**Crystals of space group Ama2 that contain phosphorus: computed lattice parameter b and volume per atom**

The table lists 6 crystals of space group Ama2 that contain phosphorus. For each, the lattice parameter b and volume per atom come from PBEsol calculations run in the unnamed code.

| crystal | b (Å) | volume per atom (Å³) |
|---|---|---|
| LiTaTlP3 | 6.460 | 18.979 |
| LiNbAlP3 | 6.969 | 18.987 |
| LiTaInP3 | 7.164 | 21.979 |
| LiTaGaP3 | 5.028 | 15.908 |
| LiTaAlP3 | 7.119 | 19.307 |
| LiVAlP3 | 7.019 | 18.204 |

There is a tendency for the volume per atom to be larger in crystals whose lattice parameter b is larger. Compare LiVAlP3 with LiTaTlP3: lattice parameter b 7.019 Å against 6.460 Å, volume per atom 18.204 Å³ against 18.979 Å³. The lattice parameter b of LiVAlP3 is larger, and still its volume per atom is smaller. The volume per atom is largest for LiTaInP3 (21.979 Å³) and smallest for LiTaGaP3 (15.908 Å³).